Calculated mean nearest-neighbour distance and surface energy of films that contain copper

This table gives calculated values, not measured ones: the mean nearest-neighbour distance and surface energy of 6 films that contain copper, obtained with PET-OMat-S in UPET 0.3.1.

```
crystal         crystal structure    film  mean nearest-neighbour distance (Å)  surface energy (J/m²)
NiCu6(100)                   C2/m   4.2 Å                                 2.47                    1.6
Cu2Sb(001)                 P4/nmm  12.3 Å                                 2.61                    0.6
Na2CuO2(010)                 Immm   6.8 Å                                 2.09                    0.5
NiCu4(001)                   C2/m   5.4 Å                                 2.46                    1.7
SrZnCuGe2(100)              I-4m2   8.5 Å                                 2.64                    0.8
ZnCu(110)               CsCl type   4.2 Å                                 2.58                    1.1
```

In this table, the surface energy and the mean nearest-neighbour distance show no clear relation.